For this exercise we calculated the maximum atomic spin moments of 6 crystals of space group P4/mmm with r2SCAN-L, using VASP, and collected the results in the table. We did not relax the structures again, since they had already been relaxed with PBEsol. No calculation is behind the mean atomic mass. The formula of each crystal determines it.

```
crystal	max. spin moment of an atom (μB)	mean atomic mass (u)
FeCo2Pd	2.849	70
ZnFe2Co4Si	2.782	55
FeCo2Pt	2.849	92
Mn2Al3Co	2.450	42
CrPdPt2	2.893	137
FeCo2Ni	2.700	58
```

In most cases, the crystal with the higher mean atomic mass also has the larger maximum atomic spin moment. FeCo2Ni and ZnFe2Co4Si go against this. The mean atomic mass is higher for FeCo2Ni (58 u) than for ZnFe2Co4Si (55 u), whereas the maximum atomic spin moment of FeCo2Ni, 2.700 μB, is smaller than that of ZnFe2Co4Si, 2.782 μB. The maximum atomic spin moment is largest for CrPdPt2, at 2.893 μB, and smallest for Mn2Al3Co, at 2.450 μB.